# Crystals of space group P-62m that contain sulfur: volume per atom, density, density of states near the Fermi level and formation energy

Below are PBEsol results for 13 crystals of space group P-62m that contain sulfur. The calculations were run in VASP and give the volume per atom, density, density of states near the Fermi level and formation energy of each crystal.

| crystal | volume per atom (Å³) | density (g/cm³) | DOS within 0.2 eV of the Fermi level (states/eV per atom) | formation energy (eV/atom) |
|---|---|---|---|---|
| Re3S3N2 | 12.5 | 11.4 | 0.64 | 0.60 |
| Re3P2S3 | 14.7 | 10.1 | 0.70 | 0.01 |
| Hf3S3N2 | 15.4 | 8.9 | 0.19 | -0.80 |
| Re3As2S3 | 15.8 | 10.6 | 0.60 | 0.16 |
| Ti3P2S3 | 16.2 | 3.9 | 0.32 | -1.00 |
| Re3Sb2S3 | 17.7 | 10.5 | 0.60 | 0.32 |
| Hf3P2S3 | 18.7 | 7.7 | 0.15 | -1.20 |
| Re3Bi2S3 | 19.2 | 11.6 | 0.87 | 0.55 |
| Zr3P2S3 | 19.2 | 4.7 | 0.21 | -1.25 |
| Hf3As2S3 | 19.7 | 8.2 | 0.17 | -1.16 |
| Sn3P2S3 | 20.8 | 5.1 | 0.51 | 0.17 |
| Hf3Bi2S3 | 23.3 | 9.4 | 0.24 | -0.85 |
| La8S | 31.9 | 6.6 | 1.34 | -0.39 |

Crystals with a higher density of states near the Fermi level tend to have a higher formation energy. The trend is not strict. An example against the trend is La8S. Its density of states near the Fermi level of 1.34 states/eV per atom exceeds the 0.60 states/eV per atom of Re3Sb2S3. Its formation energy of -0.39 eV/atom is nonetheless lower than that of Re3Sb2S3, which is 0.32 eV/atom. In the series Re3P2S3 0.01 eV/atom, Re3As2S3 0.16 eV/atom, Re3Sb2S3 0.32 eV/atom, Re3Bi2S3 0.55 eV/atom, one element moves down its group. The formation energy rises at each step. The formation energy of Re3S3N2 is the highest in this set, at 0.60 eV/atom. At the other end, Zr3P2S3 has a formation energy of -1.25 eV/atom.